Defect formation energy and maximum shift of a host atom for a set of point defects in crystals that contain gallium

Listed below are 10 point defects in crystals that contain gallium with their defect formation energy and maximum shift of a host atom. The values were calculated in UPET 0.3.1 at the PET-OMat-S level.

```
crystal,crystal structure,defect,defect formation energy (eV),max. shift of a host atom (Å)
AlGaO3,R3m,"Ga vacancy (6-fold site), cell of 39 atoms",8.2,0.62
Al3GaO6,Pm,"Ga interstitial, cell of 31 atoms",6.5,1.49
GaIn6P7,R3m,"P vacancy (site 2 of 7), cell of 41 atoms",2.1,0.22
AlGaTe2,–,"Ga-on-Te antisite (next to 3 Ga), sheet, cell of 36 atoms",2.1,0.22
GaInN2,P3m1,"N vacancy (next to 1 Ga and 3 In), +1.5% biaxial strain in the (0001) plane, cell of 31 atoms",1.1,0.19
BaCaGa4O8,Imm2,"H interstitial, cell of 29 atoms",0.9,0.42
Sr2AlGa3Au4,P-4m2,"Ga vacancy (5-fold site), cell of 29 atoms",0.9,0.25
LiGa3,R-3m,"H interstitial, −1.6% biaxial strain in the (111) plane, cell of 37 atoms",0.7,0.22
Al5GaAs6,C2/m,"Ga-on-Al antisite (site 3 of 3), cell of 36 atoms",0.5,0.06
Ga2AsP,P-4m2,"P-on-As antisite, cell of 32 atoms",-0.2,0.07
```

Of the crystals in the table, the Ga interstitial in Al3GaO6 had the largest maximum shift of a host atom, at 1.49 Å, and the Ga-on-Al antisite in Al5GaAs6 the smallest, at 0.06 Å. Where the defect formation energy was higher, the maximum shift of a host atom was usually larger too.

The tendency did not hold for the P vacancy in GaIn6P7 and the H interstitial in BaCaGa4O8. The P vacancy in GaIn6P7 had a defect formation energy of 2.1 eV and a maximum shift of a host atom of 0.22 Å, while the H interstitial in BaCaGa4O8 had 0.9 eV and 0.42 Å, so the higher defect formation energy came with the smaller maximum shift of a host atom. A further exception was found for the Ga-on-Te antisite in AlGaTe2 and the Ga vacancy in Sr2AlGa3Au4: the Ga-on-Te antisite in AlGaTe2 had the higher defect formation energy (2.1 eV against 0.9 eV), yet its maximum shift of a host atom was smaller than that of the Ga vacancy in Sr2AlGa3Au4 (0.22 Å against 0.25 Å). The 3 crystals that contain oxygen had a mean maximum shift of a host atom of 0.84 Å, the others one of 0.18 Å.

The defects carried no charge. Their energies referred to exchange of atoms with the pure elements.